## Films that contain oxygen and their electron affinity, band gap and ionisation energy

Listed below are 12 films that contain oxygen together with their electron affinity, band gap and ionisation energy. These values were obtained from calculations with HSE06@PBE performed in GPAW 26.7.0. The atomic positions and cell shapes were taken from an earlier relaxation with PBEsol.

| crystal | crystal structure | film | electron affinity (eV) | band gap (eV) | ionisation energy (eV) |
|---|---|---|---|---|---|
| ZnBeO2(110) | I-42d | 9.0 Å | 3.24 | 4.6 | 7.820 |
| LiGaO2(11-20) | R-3m | 8.7 Å | 2.99 | 4.3 | 7.281 |
| HfGeO4(100) | Cmmm | 9.8 Å | 6.54 | 2.4 | 8.960 |
| Li2PdO2(010) | Immm | 7.6 Å | 2.43 | 2.9 | 5.335 |
| Mg2CdO3(010) | Immm | 6.7 Å | 2.86 | 3.4 | 6.218 |
| SnO2(0001) | P3_221 | 6.3 Å | 6.18 | 3.0 | 9.133 |
| NaLaO2(001) | I4_1/amd | 8.5 Å | 1.05 | 3.3 | 4.355 |
| AgAsO2(001) | C2 | 6.3 Å | 2.53 | 3.5 | 6.060 |
| ZnCdO2(100) | Pmn2_1 | 8.5 Å | 4.90 | 2.2 | 7.136 |
| GeO2(100) | P4_2/mnm | 4.4 Å | 5.74 | 4.2 | 9.970 |
| ZnO(10-10) | wurtzite | 8.4 Å | 4.66 | 2.7 | 7.341 |
| SrSnO2(010) | P2_1/m | 6.6 Å | 1.59 | 3.0 | 4.609 |

Crystals with a larger electron affinity generally also had a higher ionisation energy. A comparison of HfGeO4(100) and GeO2(100) gave a contrary result: HfGeO4(100) had a larger electron affinity (6.54 eV, against 5.74 eV for GeO2(100)), but its ionisation energy was lower (8.960 eV, against 9.970 eV). The tendency was also broken by ZnCdO2(100), whose electron affinity of 4.90 eV was larger than the 3.24 eV of ZnBeO2(110), even though its ionisation energy was lower, at 7.136 eV compared with 7.820 eV for ZnBeO2(110). Of the crystals in the table, GeO2(100) had the highest ionisation energy, at 9.970 eV, and NaLaO2(001) the lowest, at 4.355 eV.